Crystals of space group P3m1 and their calculated longitudinal speed of sound, static permittivity and Debye temperature

The table below lists the longitudinal speed of sound, static permittivity and Debye temperature of 14 crystals of space group P3m1, all calculated with PBEsol in VASP.

| crystal | longitudinal speed of sound (km/s) | static relative permittivity | elastic Debye temperature (K) |
|---|---|---|---|
| MgZn5Se6 | 4.380 | 9.77 | 264 |
| CdZnS2 | 4.631 | 9.39 | 269 |
| MgZn2Cd3S6 | 4.692 | 9.08 | 263 |
| Zn2BeCd3S6 | 4.764 | 9.56 | 280 |
| Zn2CdS3 | 4.872 | 9.50 | 294 |
| Be3HgSe2S2 | 4.971 | 10.06 | 351 |
| AlInP2 | 5.802 | 11.81 | 370 |
| CaMg2AsP | 6.146 | 15.26 | 436 |
| Al5GaAs3P3 | 6.383 | 11.48 | 428 |
| YScGaN3 | 7.180 | 50.57 | 545 |
| Al2CS | 8.117 | 11.59 | 629 |
| ScAl2GaN4 | 8.303 | 10.72 | 631 |
| GaAlN2 | 8.552 | 9.42 | 728 |
| MgBeO2 | 8.799 | 10.52 | 683 |

As a rule, though not always, a crystal with a higher longitudinal speed of sound also has a higher Debye temperature. The trend does not hold for MgZn2Cd3S6 and MgZn5Se6. With 4.692 km/s, MgZn2Cd3S6 has the higher longitudinal speed of sound (against 4.380 km/s for MgZn5Se6), but its Debye temperature is lower: 263 K against 264 K. The highest longitudinal speed of sound in the table belongs to MgBeO2 (8.799 km/s), the lowest to MgZn5Se6 (4.380 km/s). If we separate the 5 crystals that contain zinc from the others, their mean longitudinal speed of sound is 4.668 km/s against 7.139 km/s.